The table below lists the calculated density and volume per atom of 11 crystals of space group R3m, obtained with PBEsol in VASP 6.6.1.

| crystal | density (g/cm³) | volume per atom (Å³) |
|---|---|---|
| CdHg3Te3S | 7.308 | 32.1 |
| CsRb3Au7Sn2 | 8.545 | 30.0 |
| Ga4In3Sb7 | 5.611 | 31.2 |
| Zr2TaNb2N5 | 9.367 | 11.0 |
| Zn2In2CdO6 | 6.361 | 13.5 |
| Si3C7 | 3.240 | 8.6 |
| Zn3HgTe4 | 6.373 | 29.5 |
| In3B2As5 | 5.573 | 22.1 |
| Al2In3P5 | 3.936 | 23.3 |
| AuSbAsBr | 8.031 | 24.5 |
| Al7GaAu4 | 8.028 | 18.0 |

- At the top of the range stands Zr2TaNb2N5, with a density of 9.367 g/cm³. At the bottom stands Si3C7, with 3.240 g/cm³.
- If the crystals are sorted by density, the volume per atom column does not follow in any clear way.
- To obtain the density, divide the mean atomic mass by the volume per atom. Taking u and Å³ as units, the quotient times 1.6605 is the density in g/cm³.
- Among the crystals, 3 contain gold. Their mean density is 8.201 g/cm³, while that of the others is 5.971 g/cm³.
- For Zn2In2CdO6 the density is 6.361 g/cm³, for Zn3HgTe4 it is 6.373 g/cm³, nearly equal. Their volume per atom, however, is 13.5 Å³ and 29.5 Å³ respectively.